### Crystals of space group I4_1md and their band gaps

The numbers below are calculated, not measured. They give band gaps for 13 crystals of space group I4_1md, from PBEsol runs in GPAW. All crystal structures come from an earlier relaxation with PBE. The mean atomic mass column comes straight from the formula, not from the calculations.

| crystal | band gap (eV) | mean atomic mass (u) |
|---|---|---|
| YTaO4 | 3.252 | 55.6 |
| ScTaO4 | 3.099 | 48.3 |
| Au2BrCl | 1.931 | 127.3 |
| Ba2S3 | 1.500 | 74.2 |
| TiGeO4 | 1.133 | 30.7 |
| NbNO | 1.066 | 41.0 |
| SiPbO4 | 0.407 | 49.9 |
| NbP | 0.000 | 61.9 |
| TiTaO4 | 0.000 | 48.8 |
| WP | 0.000 | 107.4 |
| GePbO4 | 0.000 | 57.3 |
| TiMoN | 0.000 | 52.6 |
| TaP | 0.000 | 106.0 |

The mean atomic mass is almost equal for ScTaO4 (48.3 u) and TiTaO4 (48.8 u). The band gap is not. It is 3.099 eV for ScTaO4 and 0.000 eV for TiTaO4. I see no clear link between mean atomic mass and band gap in this table. The 3 crystals that contain phosphorus have a mean band gap of 0.000 eV. The others average 1.239 eV.